The table below lists the Drude plasma energy, density, maximum zone-centre phonon frequency without LO shift and mean nearest-neighbour distance of 9 crystals that contain cadmium, all of which I calculated with r2SCAN in the unnamed plane-wave code.

| crystal | structure | Drude plasma energy (eV) | density (g/cm³) | max. phonon at Γ, no LO shift (cm⁻¹) | mean nearest-neighbour distance (Å) |
|---|---|---|---|---|---|
| Ti2Cd | I4/mmm | 3.327 | 6.34 | 281.3 | 2.8186 |
| SrCdSi | P-6m2 | 2.797 | 4.66 | 272.0 | 2.8861 |
| NaCdSi | P4/nmm | 4.573 | 3.94 | 250.5 | 2.8636 |
| CdPd | WC type | 6.807 | 10.53 | 197.1 | 2.7985 |
| ScCd | CsCl type | 4.399 | 5.98 | 175.3 | 3.0501 |
| LaCd2Ge2 | P-3m1 | 4.584 | 6.75 | 171.7 | 2.8084 |
| CdAg | CsCl type | 9.326 | 9.79 | 129.6 | 2.8955 |
| In2Cd | antifluorite | 7.984 | 7.00 | 117.3 | 2.9755 |
| La2CdCu | P4/mmm | 4.046 | 6.96 | 109.0 | 3.2173 |

Of all the crystals in the table, CdAg has the highest Drude plasma energy (9.326 eV) and SrCdSi the lowest (2.797 eV). Crystals with a higher Drude plasma energy mostly have a higher density as well, though this is a tendency and not a strict rule. For NaCdSi and Ti2Cd, the relation is reversed. The Drude plasma energy of NaCdSi is higher (4.573 eV against 3.327 eV), but its density is lower (3.94 g/cm³ against 6.34 g/cm³). Although the Drude plasma energy of NaCdSi (4.573 eV) hardly differs from that of LaCd2Ge2 (4.584 eV), the density is 3.94 g/cm³ in one case and 6.75 g/cm³ in the other.